The following table gives calculated values for 11 films that contain tin: the ionisation energy and minimum direct gap, obtained with LAK in VASP 6.6.1. The geometry of each crystal was taken from a previous relaxation with PBEsol.

| crystal | crystal structure | film | ionisation energy (eV) | minimum direct gap (eV) |
|---|---|---|---|---|
| PbSnS2(10-10) | R-3m | 8.3 Å | 4.582 | 0.798 |
| SnS(110) | rock salt | 8.1 Å | 4.677 | 1.286 |
| SiSn(110) | zinc blende | 6.4 Å, H-capped | 4.914 | 1.977 |
| SnPbSe2(110) | – | 9 Å, Sn at the surface | 5.018 | 1.347 |
| Ge3Sn3Se4O8(001) | – | 8 Å, Se at the surface | 5.632 | 0.839 |
| Si3Sn(11-20) | P3m1 | 4.0 Å, H-capped | 5.731 | 3.504 |
| SnF2(111) | fluorite | 10.0 Å | 5.809 | 3.488 |
| SnS2(001) | Fd-3m | 10.4 Å | 6.267 | 1.398 |
| Ge3Sn3S4O8(001) | – | 8 Å, S at the surface | 6.647 | 1.347 |
| HfSnO4(010) | Cmmm | 13.6 Å | 7.720 | 2.631 |
| SnSiO4(010) | Pc | 5.3 Å | 8.711 | 3.579 |

No crystal in the table has a minimum direct gap above that of SnSiO4(010), which is 3.579 eV, and none has one below that of PbSnS2(10-10), which is 0.798 eV. On the whole, the ionisation energy and the minimum direct gap rise together: where the ionisation energy is higher, the minimum direct gap is mostly larger too. Not every pair follows the tendency. Ge3Sn3S4O8(001) has the higher ionisation energy (6.647 eV, compared with 5.731 eV for Si3Sn(11-20)), yet its minimum direct gap is smaller (1.347 eV, compared with 3.504 eV). Compare Ge3Sn3Se4O8(001) and Si3Sn(11-20). With an ionisation energy of 5.632 eV and 5.731 eV, they are almost alike in this respect, yet the minimum direct gap is 0.839 eV for Ge3Sn3Se4O8(001) and 3.504 eV for Si3Sn(11-20).